The table below lists the elastic constant C44, elastic constant C13, minimum optical phonon frequency and elastic constant C33 of 17 crystals of space group P3m1. All values were calculated with SevenNet-0+D3(BJ) in SevenNet 0.13.0.

| crystal | C44 (GPa) | C13 (GPa) | min. optical phonon at Γ (cm⁻¹) | C33 (GPa) |
|---|---|---|---|---|
| Hg4TeSe3 | 4.3 | 39 | 10.1 | 62.73 |
| Bi4Sb2Te5Se | 17.9 | 34 | 16.4 | 45.68 |
| HfSn3SeS7 | 8.7 | 13 | 16.5 | 25.32 |
| Bi2TeSe | 19.4 | 38 | 17.8 | 58.06 |
| Ga3InSe4 | 8.2 | 11 | 18.4 | 43.61 |
| Ga3InS4 | 6.5 | 8 | 19.0 | 40.33 |
| ZnCdHgTe3 | 8.3 | 34 | 20.4 | 65.28 |
| Cd4TeSeS2 | 9.5 | 39 | 22.6 | 76.05 |
| AlGaSbAs | 15.5 | 38 | 25.9 | 95.78 |
| AlGa3In2N6 | 63.4 | 105 | 56.8 | 317.03 |
| LaLuY2O6 | 70.2 | 102 | 65.6 | 163.15 |
| YScGaN3 | 91.6 | 147 | 89.2 | 349.08 |
| LaNdO3 | 56.7 | 84 | 95.2 | 134.63 |
| YScInN3 | 76.5 | 98 | 108.9 | 263.43 |
| CaInAs | 22.4 | 36 | 125.5 | 68.68 |
| ScAlInN3 | 89.2 | 107 | 129.6 | 376.53 |
| YScAlN3 | 114.6 | 155 | 151.2 | 391.76 |

Looking at the elastic constant C13 column, YScAlN3 comes out on top with 155 GPa and Ga3InS4 at the bottom with 8 GPa. In this table, a higher elastic constant C13 mostly goes along with a higher elastic constant C33.

One exception is Hg4TeSe3 compared with AlGaSbAs: its elastic constant C13 is higher, 39 GPa against 38 GPa, but its elastic constant C33 of 62.73 GPa is lower than the 95.78 GPa of AlGaSbAs. The comparison of Bi2TeSe with ZnCdHgTe3 gives a further exception. Although Bi2TeSe reaches a higher elastic constant C13 of 38 GPa, compared with 34 GPa for ZnCdHgTe3, its elastic constant C33 (58.06 GPa) is lower than that of ZnCdHgTe3 (65.28 GPa). A steady fall in the elastic constant C13 is seen in the series YScAlN3 155 GPa, YScGaN3 147 GPa, YScInN3 98 GPa, where one element is replaced by the next one down its group. If only the 5 crystals that contain nitrogen are considered, the mean elastic constant C13 is 122 GPa. The remaining crystals give a mean of 40 GPa.